The distance to the site's neighbours and change in volume per atom in this table were calculated for 19 point defects in crystals that contain tin with PBEsol. The calculations were run in GPAW.

```
crystal    crystal structure                                            defect  mean distance to neighbours (Å)  change in volume (%)
SrCaSn                  Pnma                                             25% Y                            3.611                 -4.24
SnTe               rock salt                        Sb-doped, cell of 32 atoms                            3.054                 -1.17
Ge2Sn3                    Cm                                            25% Si                            2.899                 -1.23
CuAuSn2                   R3                        Ag-doped, cell of 24 atoms                            2.773                 -0.13
Sn2S3                   Pnma                                          12.5% Bi                            2.757                  1.93
SiGeSn2                 P3m1                        Sb-doped, cell of 32 atoms                            2.748                  0.27
Si5Ge5Sn2                 Pm                        Sb-doped, cell of 24 atoms                            2.720                  2.72
Sn                  P6_3/mmc                                            25% As                            2.719                 -6.99
Si2GeSn                 P3m1                        Bi-doped, cell of 36 atoms                            2.677                  0.85
Mg4ZrSnO8               P2/m                                            25% Bi                            2.650                 10.82
Si4GeSn3               P-43m                                          16.7% Sb                            2.629                  0.46
GeSnTeSe                Pmm2  25% Cu, −0.75% biaxial strain in the (001) plane                            2.617                 -0.75
Si2Sn                  I-4m2                        In-doped, cell of 30 atoms                            2.549                 -0.09
Si5Ge6Sn                Pmm2                         P-doped, cell of 24 atoms                            2.450                 -0.88
Si3Ge3Sn2               P3m1                        Ga-doped, cell of 32 atoms                            2.415                 -1.66
HfSnO4                  Cmmm                         N-doped, cell of 24 atoms                            2.128                  1.09
Ge3Sn3N8                R-3m                        In-doped, cell of 28 atoms                            2.096                  3.10
SnC              zinc blende                        Ga-doped, cell of 32 atoms                            2.090                 -1.23
Si5SnC6                 P3m1                                           4.17% N                            1.947                 -0.44
```

Mg4ZrSnO8 with 25% Bi shows the largest change in volume per atom in the table (10.82 %), while the smallest belongs to Sn with 25% As (-6.99 %). In this table, the change in volume per atom and the distance to the site's neighbours show no clear relation to each other.